## Comparing niobium-doped crystals that contain lead by distance to the site's neighbours and change in volume per atom

Below are 9 niobium-doped crystals that contain lead with their distance to the site's neighbours and change in volume per atom, as calculated in the unnamed code with PBEsol.

\begin{tabular}{lrrrr}
\hline
crystal & crystal structure & defect & mean distance to neighbours (Å) & change in volume (\%) \\
\hline
Ta3Pb & Pm-3n & Nb-doped, cell of 32 atoms & 3.09 & 0.01 \\
PbTe & rock salt & Nb-doped, cell of 32 atoms & 2.92 & -1.92 \\
Zr2AlRh4Pb & R-3m & Nb-doped, cell of 32 atoms & 2.65 & -0.37 \\
PbO2 & Pa-3 & Nb-doped, cell of 48 atoms & 2.01 & -0.85 \\
PbTiO3 & P4mm & Nb-doped, +2\% biaxial strain in the (001) plane, cell of 40 atoms & 2.01 & 0.22 \\
SrTi2PbO6 & Pmm2 & Nb-doped, cell of 40 atoms & 1.99 & 0.87 \\
HfTiPb2O6 & Pmm2 & Nb-doped, cell of 40 atoms & 1.97 & 0.81 \\
MoPbO4 & I4\_1/a & Nb-doped, cell of 24 atoms & 1.87 & -2.94 \\
CaMo2PbO8 & I-4 & Nb-doped, cell of 24 atoms & 1.87 & -3.51 \\
\hline
\end{tabular}

Sorting by change in volume per atom does not bring the distance to the site's neighbours into any recognisable order. In terms of change in volume per atom, Nb-doped CaMo2PbO8 sits at the low end with -3.51 % and Nb-doped SrTi2PbO6 at the high end with 0.87 %. If we split the table, the 3 crystals that contain titanium average 0.63 % in change in volume per atom, and the remaining ones -1.60 %.